**Sulfur vacancies: defect formation energy, outward shift of the neighbours and maximum shift of a host atom**

Below are 11 sulfur vacancies. The defect formation energy, outward shift of the neighbours and maximum shift of a host atom shown for them are PET-OMat-S+D3(BJ) results from UPET.

```
crystal     crystal structure                                            defect  defect formation energy (eV)  mean outward shift of neighbours (Å)  max. shift of a host atom (Å)
HfS2                CdI2 type                       S vacancy, cell of 26 atoms                         3.651                                  0.23                           0.23
Hf2Sn2SeS7                 Cm         S vacancy (site 3 of 5), cell of 23 atoms                         2.330                                  0.13                           0.47
Mo4Te3S5                 P3m1         S vacancy (site 4 of 5), cell of 35 atoms                         3.514                                  0.07                           0.22
Sn3SeS5                  P3m1         S vacancy (site 5 of 5), cell of 35 atoms                         1.854                                  0.02                           0.68
WMo3S8                   Pmm2         S vacancy (site 4 of 4), cell of 23 atoms                         3.464                                 -0.01                           0.04
W3SeS5                      –  S vacancy (site 5 of 5), sheet, cell of 26 atoms                         3.464                                 -0.01                           0.07
W4SeS7                   P3m1         S vacancy (site 1 of 7), cell of 47 atoms                         3.600                                 -0.03                           0.04
W2TeS3                   P3m1         S vacancy (site 2 of 3), cell of 23 atoms                         3.784                                 -0.11                           0.12
Ga4Te2SeS                P3m1                       S vacancy, cell of 31 atoms                         3.171                                 -0.14                           0.15
CsGaS2                   C2/c                       S vacancy, cell of 31 atoms                         2.575                                 -0.17                           0.28
GaTlSeS                  P3m1        S vacancy (next to 3 Tl), cell of 31 atoms                         1.256                                 -0.20                           1.03
```

Now compare the defect formation energy with the maximum shift of a host atom. Crystals whose defect formation energy is higher mostly have a smaller maximum shift of a host atom. This is a tendency, not a strict rule. Not every pair follows this. For the S vacancy in HfS2, the defect formation energy is 3.651 eV, above the 3.464 eV of the S vacancy in WMo3S8. But the maximum shift of a host atom of the S vacancy in HfS2 is 0.23 Å, which is larger than the 0.04 Å of the S vacancy in WMo3S8. The same thing happens with the S vacancy in W2TeS3 and the S vacancy in W4SeS7. The S vacancy in W2TeS3 has a defect formation energy of 3.784 eV, and the S vacancy in W4SeS7 has 3.600 eV. That gives the S vacancy in W2TeS3 the higher defect formation energy. But in maximum shift of a host atom it is 0.12 Å against 0.04 Å, so the S vacancy in W2TeS3's maximum shift of a host atom is larger. In the table, the S vacancy in W2TeS3 has the highest defect formation energy. That value is 3.784 eV. At the other end sits the S vacancy in GaTlSeS, with 1.256 eV. 4 of the crystals contain tungsten. Their average defect formation energy comes to 3.578 eV. The other crystals average 2.622 eV.

We treat the defects as neutral. Each energy assumes the atoms come from or go to the pure elements.